### Single layers: calculated ionisation energy and electron affinity

The ionisation energy and electron affinity reported here for 10 single layers are calculated values. I obtained them with r2SCAN+rVV10, as implemented in VASP, and list them in the table. Before these calculations, I had relaxed all structures with PBE+D3(BJ).

| crystal | ionisation energy (eV) | electron affinity (eV) |
|---|---|---|
| TiSnS4 | 6.6 | 6.375 |
| Sn2SeS3 | 6.8 | 5.272 |
| TiCl3 | 5.6 | 5.270 |
| SnSeS | 6.4 | 5.225 |
| ZrHfTeSe3 | 5.1 | 5.015 |
| InSe | 6.3 | 4.229 |
| MnBi2Te4 | 5.0 | 3.961 |
| GaInTe2 | 5.7 | 3.870 |
| WSeS | 5.6 | 3.744 |
| MoTe2 | 5.0 | 3.731 |

The ionisation energy and the electron affinity broadly go together in this table. A higher ionisation energy usually comes with a larger electron affinity. An exception is GaInTe2: its ionisation energy of 5.7 eV is higher than that of ZrHfTeSe3 (5.1 eV), but its electron affinity is smaller, 3.870 eV compared with 5.015 eV. The mean electron affinity is 5.624 eV among the 3 crystals that contain tin and 4.260 eV among those that do not.